For 19 crystals that contain potassium, we calculated the band gaps with G0W0@LDA, using ABINIT 10.8.3. The results are collected in the table below. The calculations start from structures that had been relaxed with r2SCAN. Unlike the other columns, the mean atomic mass is fixed by the formula and was not calculated.

| crystal | band gap (eV) | mean atomic mass (u) |
|---|---|---|
| KMgF3 (cubic perovskite) | 11.67 | 24.08 |
| KCaF3 (cubic perovskite) | 10.20 | 27.23 |
| KF (rock salt) | 10.18 | 29.05 |
| KZnF3 (cubic perovskite) | 7.77 | 32.29 |
| K3SF (Pm-3m) | 4.30 | 33.67 |
| KNbO3 (R3m) | 3.81 | 36.00 |
| K2S (antifluorite) | 4.10 | 36.75 |
| K3SeF (Pm-3m) | 3.81 | 43.05 |
| KNaSe (half-Heusler) | 3.37 | 47.02 |
| K3TeF (Pm-3m) | 3.90 | 52.78 |
| KTaO3 (cubic perovskite) | 3.56 | 53.61 |
| K2PtC2 (P-3m1) | 1.71 | 59.46 |
| KBr (CsCl type) | 6.30 | 59.50 |
| KBr (rock salt) | 6.94 | 59.50 |
| K3Sb (Fm-3m) | 1.25 | 59.76 |
| CsK2P (Heusler) | 1.98 | 60.52 |
| K2Te (antifluorite) | 3.56 | 68.60 |
| KNbSe3 (R3m) | 0.79 | 73.78 |
| CsK2Sb (Heusler) | 1.51 | 83.22 |

- Of all entries, KMgF3 shows the largest band gap and KNbSe3 the smallest, at 11.67 eV and 0.79 eV respectively.
- As a rule, though not without exceptions, the crystals with the higher mean atomic masses show the smaller band gaps.
- KBr (rock salt) runs against this trend. Its mean atomic mass is higher than that of KNbO3 (59.50 u against 36.00 u), yet its band gap is larger (6.94 eV against 3.81 eV).
- A further exception is found for KBr (CsCl type) and K3SeF: KBr (CsCl type) has the higher mean atomic mass (59.50 u against 43.05 u), yet its band gap of 6.30 eV is larger than the value of 3.81 eV for K3SeF.
- In the series K3SF 4.30 eV, K3SeF 3.81 eV, K3TeF 3.90 eV, only one element changes, moving down a group of the periodic table, but the band gap does not change in one direction throughout.
- Taking only the 7 crystals that contain fluorine, the mean band gap comes to 7.40 eV. Over all other entries it is 3.24 eV.